## How crystals that contain tin differ in band gap on the k-point mesh, maximum atomic spin moment and formation energy

Calculations with PBE+U in VASP give the band gap on the k-point mesh, maximum atomic spin moment and formation energy of 12 crystals that contain tin, collected in the table below. A gap below 0.1 eV counts as zero. The column for mean atomic mass is the exception here: it is read off the formula, not computed.

| crystal | structure | mean atomic mass (u) | gap on the k-point mesh (eV) | max. spin moment of an atom (μB) | formation energy (eV/atom) |
|---|---|---|---|---|---|
| EuHgSnS4 | Pnn2 | 85.64 | 1.24 | 6.7 | −1.087 |
| CsCoSn3O8 | Cm | 52.00 | 0.97 | 3.1 | −1.899 |
| MgCo3Sn4O12 | Im-3 | 43.40 | 0.85 | 2.7 | −1.804 |
| EuCo2NiSn2 | P-62m | 94.32 | 0.00 | 6.7 | −0.169 |
| GdCo4Ge2Sn4 | Fmm2 | 92.10 | 0.00 | 6.9 | −0.276 |
| LiCoSnO4 | Imma | 35.51 | 2.39 | 0.0 | −1.892 |
| GdRuSn4 | I4/mcm | 122.19 | 0.00 | 7.0 | −0.320 |
| Mn3SiSn3O8 | Cmc2_1 | 45.13 | 0.68 | 4.5 | −1.866 |
| La3CoSnO8 | Cmcm | 55.57 | 1.32 | 3.0 | −2.942 |
| Eu2Pd2Sn | P4/mbm | 127.09 | 0.00 | 6.7 | −0.664 |
| Eu2SnO4 | P4_2/ncm | 69.52 | 0.27 | 6.7 | −2.751 |
| EuHgSnSe4 | Ama2 | 112.45 | 1.00 | 6.7 | −1.047 |

Where the mean atomic mass is higher, the maximum atomic spin moment is mostly larger too. Not every pair fits. With a mean atomic mass of 127.09 u, Eu2Pd2Sn is ahead of GdCo4Ge2Sn4 at 92.10 u, but its maximum atomic spin moment of 6.7 μB is smaller than the 6.9 μB of GdCo4Ge2Sn4. La3CoSnO8 and Mn3SiSn3O8 break the pattern too: La3CoSnO8 has the higher mean atomic mass of the two (55.57 u against 45.13 u), yet its maximum atomic spin moment of 3.0 μB is smaller than the 4.5 μB of Mn3SiSn3O8. For maximum atomic spin moment, the 6 crystals that contain oxygen average 3.3 μB, against 6.8 μB for the others. Looking at maximum atomic spin moment alone, GdRuSn4 leads with 7.0 μB, and LiCoSnO4 trails with 0.0 μB.